# Crystals of space group Cmmm compared by lattice parameter c, density of states near the Fermi level and lattice parameter b

We report lattice parameter c, density of states near the Fermi level and lattice parameter b of 7 crystals of space group Cmmm, all computed with mBEEF using VASP 6.6.1.

```
crystal,c (Å),DOS within 0.2 eV of the Fermi level (states/eV per atom),b (Å)
IrWO4,3.006,0.2,6.70
VIrO4,3.052,0.5,6.36
IrRuO4,3.122,0.4,6.34
NbRe,4.446,0.5,4.47
NbMo,4.487,0.6,4.54
NbW,4.526,0.6,4.51
TaNb,4.619,1.4,4.62
```

Crystals with a larger lattice parameter c mostly have a higher density of states near the Fermi level as well. The trend does not hold for IrRuO4 and VIrO4: with a larger lattice parameter c (3.122 Å against 3.052 Å), IrRuO4 has a lower density of states near the Fermi level (0.4 states/eV per atom against 0.5 states/eV per atom). Crystals that contain niobium (4 in total) average 0.8 states/eV per atom in density of states near the Fermi level, the others 0.4 states/eV per atom.